# Point defects in crystals that contain hafnium compared by substitution energy and distance to the site's neighbours

Below are 12 point defects in crystals that contain hafnium with their substitution energy and distance to the site's neighbours, as calculated using UPET 0.3.1 with PET-OMat-S.

```
crystal     crystal structure                                                               defect  substitution energy (eV)  mean distance to neighbours (Å)
Zr3HfO8                 I-42m                                           Ta-doped, cell of 48 atoms                     1.860                             1.93
Sr2HfSnO6                I4/m                                           Pb-doped, cell of 40 atoms                     2.874                             2.16
Zr2HfCN2                 P3m1                                           Sn-doped, cell of 24 atoms                     5.956                             2.41
Hf2Ta3NbC6               P2/m                                           Pb-doped, cell of 24 atoms                     7.590                             2.39
Zr2Hf3N5                 R-3m                                           Ta-doped, cell of 30 atoms                     1.766                             2.25
Zr3Hf2S10                   –                                    Se-doped, sheet, cell of 30 atoms                     0.334                             2.70
HfTiN2                 P4/mmm    Cl-doped, +2% biaxial strain in the (001) plane, cell of 32 atoms                     4.953                             2.44
HfN                 rock salt                                           Ga-doped, cell of 32 atoms                     4.199                             2.18
HfTaC2                   R-3m                                           Zr-doped, cell of 28 atoms                    −0.466                             2.30
HfTiSi4                  Amm2                                           Zr-doped, cell of 54 atoms                    −0.278                             2.80
HfTiO4                  I-4m2  Ga-doped, −1.6% biaxial strain in the (001) plane, cell of 30 atoms                     5.225                             2.00
ZrHfTi2O8                Imm2                                           Sb-doped, cell of 36 atoms                     5.102                             2.03
```

At the top of the distance to the site's neighbours range sits Zr-doped HfTiSi4 with 2.80 Å. At the bottom is Ta-doped Zr3HfO8 with 1.93 Å. Across these crystals, distance to the site's neighbours shows no clear dependence on substitution energy. Mean distance to the site's neighbours: 2.03 Å for the 4 crystals that contain oxygen, 2.43 Å for all others.

Each defect is neutral, and its energy is given for atoms exchanged with the pure elements.